**Density and lattice parameter a of crystals of space group P6/mmm that contain phosphorus**

Listed below are density and lattice parameter a of 8 crystals of space group P6/mmm that contain phosphorus. All values were calculated with PET-OMat-S using UPET 0.3.1.

\begin{tabular}{lrr}
\hline
crystal & density (g/cm³) & a (Å) \\
\hline
MoP2 & 6.282 & 4.09 \\
YP2 & 4.478 & 4.15 \\
VP2 & 4.795 & 4.23 \\
CrP2 & 4.744 & 4.33 \\
HfCo3P2 & 9.350 & 4.97 \\
ZrCo3P2 & 7.312 & 4.99 \\
ScCo3P2 & 6.288 & 5.03 \\
LuCo3P2 & 8.908 & 5.10 \\
\hline
\end{tabular}

Broadly, lattice parameter a rises with density. The tendency fails for MoP2 and CrP2: density 6.282 g/cm³ against 4.744 g/cm³, lattice parameter a 4.09 Å against 4.33 Å. The crystal with the higher density, MoP2, has the smaller lattice parameter a. Lattice parameter a values of 4.97 Å for HfCo3P2 and 5.03 Å for ScCo3P2 give another exception: the lattice parameter a of HfCo3P2 is smaller, although its density is higher (9.350 g/cm³ against 6.288 g/cm³).